For 12 crystals of space group I-42d, the net spin moment per atom and volume per atom were calculated with PBE+U. The calculations were run in VASP 6.6.1, and the results are collected in the table below. The column of mean atomic masses is derived from the formula, not from the calculations.

```
crystal,net moment per atom (μB),mean atomic mass (u),volume per atom (Å³)
La2EuTe4,1.0,134.31,33.2
LiEu4Sb2,4.1,122.61,35.5
EuGd2Se4,3.0,111.76,25.4
Cs5Mn2FeO6,0.4,66.16,24.4
CsRb4Fe3O6,0.2,52.74,21.3
Rb5Fe2NiO6,0.4,49.55,20.4
Rb5Fe3O6,0.2,49.35,20.8
Rb4KFe3O6,0.2,46.04,20.5
MnIr2F12,0.1,44.49,16.4
MgV2F12,0.0,23.61,15.1
FeP2F12,0.3,23.05,13.5
MnP2F12,0.3,22.99,13.9
```

The net spin moment per atom ranges from 0.0 μB for MgV2F12 to 4.1 μB for LiEu4Sb2. The table shows a tendency for the net spin moment per atom to grow as the mean atomic mass grows.

MnIr2F12 and MnP2F12 run against this tendency. MnIr2F12 has the higher mean atomic mass (44.49 u against 22.99 u), yet its net spin moment per atom is smaller (0.1 μB against 0.3 μB). The tendency is broken once more by CsRb4Fe3O6 in comparison with FeP2F12. Of the two, CsRb4Fe3O6 shows the higher mean atomic mass, 52.74 u as opposed to 23.05 u. Its net spin moment per atom of 0.2 μB is smaller than that of FeP2F12, which is 0.3 μB. The 3 crystals that contain europium have a mean net spin moment per atom of 2.7 μB. For the others, the mean is 0.2 μB.